Volumes per atom in crystals of the CdI2 type, calculated values

The table lists the volumes per atom of 16 crystals of the CdI2 type, calculated with PBEsol+D4 in GPAW 26.7.0. The mean atomic mass is derived from the formula alone.

```
crystal  volume per atom (Å³)  mean atomic mass (u)
SiTe2                   25.11                    94
TiSe2                   19.87                    69
TiTe2                   24.34                   101
TiS2                    17.30                    37
MgBr2                   25.59                    61
HfS2                    21.14                    81
PtSe2                   19.11                   118
CdO2                    11.40                    48
TaSe2                   20.42                   113
SnSe2                   24.73                    92
CrSe2                   18.52                    70
Ti2O                    11.84                    37
PtS2                    16.51                    86
Ta2N                    13.11                   125
TaS2                    17.88                    82
ZrS2                    21.22                    52
```

The largest volume per atom is found for MgBr2 and the smallest for CdO2, with 25.59 Å³ and 11.40 Å³. The mean atomic mass does not follow the volume per atom in any clear way here. With one element replaced by the next in its group, the volume per atom grows each time: TiS2 17.30 Å³, TiSe2 19.87 Å³, TiTe2 24.34 Å³.